Calculations with PET-OMAD-S in UPET 0.3.1 give the shear modulus, maximum zone-centre phonon frequency without LO shift and density of the 8 crystals of space group Imm2 shown in the table. The mean atomic mass column is derived from the formula of each crystal, not calculated.

| crystal | shear modulus (GPa) | mean atomic mass (u) | max. phonon at Γ, no LO shift (cm⁻¹) | density (g/cm³) |
|---|---|---|---|---|
| In5P3N2 | 34.7 | 69.5 | 490 | 5.5 |
| Si4SnC5 | 142.8 | 29.1 | 845 | 4.3 |
| AlNiCu | 55.6 | 49.7 | 306 | 7.1 |
| Hf4NbC3N2 | 168.2 | 87.1 | 644 | 12.4 |
| Hg5Te4S | 12.6 | 154.5 | 238 | 7.9 |
| Cd2HgS3 | 16.0 | 86.9 | 288 | 5.8 |
| GaIn2As2N | 31.9 | 77.2 | 490 | 6.0 |
| Si4Ge3Sn3 | 32.4 | 68.6 | 361 | 4.6 |

- Crystals with a higher shear modulus tend to have a higher maximum zone-centre phonon frequency without LO shift as well.
- The trend does not hold for every pair. AlNiCu has the higher shear modulus (55.6 GPa against 31.9 GPa), yet its maximum zone-centre phonon frequency without LO shift is lower than that of GaIn2As2N (306 cm⁻¹ against 490 cm⁻¹).
- The highest shear modulus in the table belongs to Hf4NbC3N2, with 168.2 GPa. The lowest belongs to Hg5Te4S, with 12.6 GPa.